The following table collects calculated density, mean nearest-neighbour distance and formation energy for 10 crystals that contain germanium. We obtain them with MACE-MPA-0 in MACE 0.3.16. The formula alone fixes the mean atomic mass, so this column does not depend on the calculations.

```
crystal    structure  density (g/cm³)  mean nearest-neighbour distance (Å)  mean atomic mass (u)  formation energy (eV/atom)
Ge3Sn            R3m            5.337                                2.520                  84.1                      0.0395
Ge6TeSe5        C2/m            5.568                                2.714                  79.9                     -0.1940
GeSe2       P4_12_12            4.486                                2.380                  76.9                     -0.2158
NiPdSiGe      Pmn2_1            7.771                                2.397                  66.5                     -0.4149
Cu3Ge       P6_3/mmc            8.479                                2.602                  65.8                     -0.0022
Si5Ge5Sn2       P3m1            4.298                                2.454                  61.7                      0.0803
CdSiGe2S5         Cm            3.757                                2.352                  49.6                     -0.2820
Cu2GeS3         Imm2            4.386                                2.265                  49.3                     -0.3304
Ni8Si7Ge          Cm            6.245                                2.292                  46.2                     -0.4831
TiGeO4         P-6m2            2.214                                1.759                  30.7                     -2.4540
```

The formation energy ranges from -2.4540 eV/atom for TiGeO4 to 0.0803 eV/atom for Si5Ge5Sn2. When we move to crystals whose mean nearest-neighbour distance is larger, the formation energy mostly becomes higher too. The tendency does not hold for Ge6TeSe5 and Si5Ge5Sn2. Although Ge6TeSe5 has a larger mean nearest-neighbour distance (2.714 Å against 2.454 Å), its formation energy is lower than that of Si5Ge5Sn2 (-0.1940 eV/atom against 0.0803 eV/atom).